**Table of densities of states near the Fermi level for crystals of the NiAs type**

For 10 crystals of the NiAs type, the densities of states near the Fermi level were calculated with LDA (VWN) using FLEUR, and the results are given below. The crystal structures used here had been relaxed beforehand with r2SCAN. The mean atomic mass is not a calculated result but follows directly from the chemical formula.

```json
[
  {"crystal": "AuSn", "DOS within 0.2 eV of the Fermi level (states/eV per atom)": 0.330, "mean atomic mass (u)": 157.8},
  {"crystal": "InSn", "DOS within 0.2 eV of the Fermi level (states/eV per atom)": 0.522, "mean atomic mass (u)": 116.8},
  {"crystal": "PdSb", "DOS within 0.2 eV of the Fermi level (states/eV per atom)": 0.468, "mean atomic mass (u)": 114.1},
  {"crystal": "HfN", "DOS within 0.2 eV of the Fermi level (states/eV per atom)": 0.262, "mean atomic mass (u)": 96.2},
  {"crystal": "NiSn", "DOS within 0.2 eV of the Fermi level (states/eV per atom)": 0.536, "mean atomic mass (u)": 88.7},
  {"crystal": "BeTe", "DOS within 0.2 eV of the Fermi level (states/eV per atom)": 0.162, "mean atomic mass (u)": 68.3},
  {"crystal": "NbS", "DOS within 0.2 eV of the Fermi level (states/eV per atom)": 0.686, "mean atomic mass (u)": 62.5},
  {"crystal": "NbN", "DOS within 0.2 eV of the Fermi level (states/eV per atom)": 0.211, "mean atomic mass (u)": 53.5},
  {"crystal": "ZrN", "DOS within 0.2 eV of the Fermi level (states/eV per atom)": 0.276, "mean atomic mass (u)": 52.6},
  {"crystal": "SiGe", "DOS within 0.2 eV of the Fermi level (states/eV per atom)": 0.351, "mean atomic mass (u)": 50.4}
]
```

- No clear relation between the density of states near the Fermi level and the mean atomic mass is seen in this table.
- Of the crystals listed, 3 contain nitrogen. Their mean density of states near the Fermi level is 0.250 states/eV per atom, against 0.436 states/eV per atom for the remaining entries.
- The density of states near the Fermi level ranges from 0.162 states/eV per atom for BeTe to 0.686 states/eV per atom for NbS.